The table lists the density and volume per atom of 9 crystals of three elements, calculated with PBE+D3(BJ) in VASP. Mean atomic mass follows from the formula alone and is not a result of the calculations.

<table>
<tr><th>crystal</th><th>structure</th><th>density (g/cm³)</th><th>mean atomic mass (u)</th><th>volume per atom (Å³)</th></tr>
<tr><td>Bi7SbTe12</td><td>R3m</td><td>7.762</td><td>156</td><td>33.327</td></tr>
<tr><td>In3SbTe6</td><td>R3m</td><td>6.733</td><td>123</td><td>30.382</td></tr>
<tr><td>AuBiO2</td><td>P3m1</td><td>10.204</td><td>109</td><td>17.818</td></tr>
<tr><td>LuNbSe6</td><td>Pm</td><td>6.922</td><td>93</td><td>22.242</td></tr>
<tr><td>CdSn5O6</td><td>Pmm2</td><td>6.481</td><td>67</td><td>17.124</td></tr>
<tr><td>MoSnS4</td><td>Cm</td><td>4.836</td><td>57</td><td>19.625</td></tr>
<tr><td>SiAsCl</td><td>Ima2</td><td>2.868</td><td>46</td><td>26.720</td></tr>
<tr><td>InB7P8</td><td>Imm2</td><td>2.716</td><td>27</td><td>16.750</td></tr>
<tr><td>AlB2N3</td><td>Amm2</td><td>2.305</td><td>15</td><td>10.881</td></tr>
</table>

The largest volume per atom belongs to Bi7SbTe12 with 33.327 Å³, the smallest volume per atom to AlB2N3 with 10.881 Å³. In general, the volume per atom increases with the mean atomic mass, though not in every case. AuBiO2 and SiAsCl go against this. AuBiO2 has the higher mean atomic mass (109 u against 46 u), yet its volume per atom, 17.818 Å³, is smaller than that of SiAsCl, 26.720 Å³.